Here are 9 crystals of space group Cm that contain lead, each with its Young's modulus, volume per atom and Debye temperature. None of these numbers is measured. They come from PET-OMat-S calculations that I ran in UPET.

```
crystal	Young's modulus (GPa)	volume per atom (Å³)	elastic Debye temperature (K)
Si4PbC5	349.33	11.8	761
Si4GeSnPbC5	233.67	14.1	564
Si10GePb	118.81	22.0	435
Si4Ge4SnPbC2	98.98	20.0	333
Si3Ge5Pb2	75.69	25.9	261
MgPb4SeS4	66.28	25.9	219
BaSr3Pb4	33.97	39.0	139
GePb6C	22.43	30.8	102
CdPbSeS	16.55	30.4	109
```

The highest Debye temperature in the table belongs to Si4PbC5, at 761 K, and the lowest to GePb6C, at 102 K. I see a general tendency for the Debye temperature to be higher when the Young's modulus is higher. It is a tendency, not a law.

The tendency does not hold for GePb6C compared with CdPbSeS. Although the Young's modulus of GePb6C is higher (22.43 GPa against 16.55 GPa), its Debye temperature, 102 K, is lower than the 109 K of CdPbSeS. If I separate the 5 crystals that contain silicon from the others, their mean Debye temperature comes to 471 K, compared with 142 K.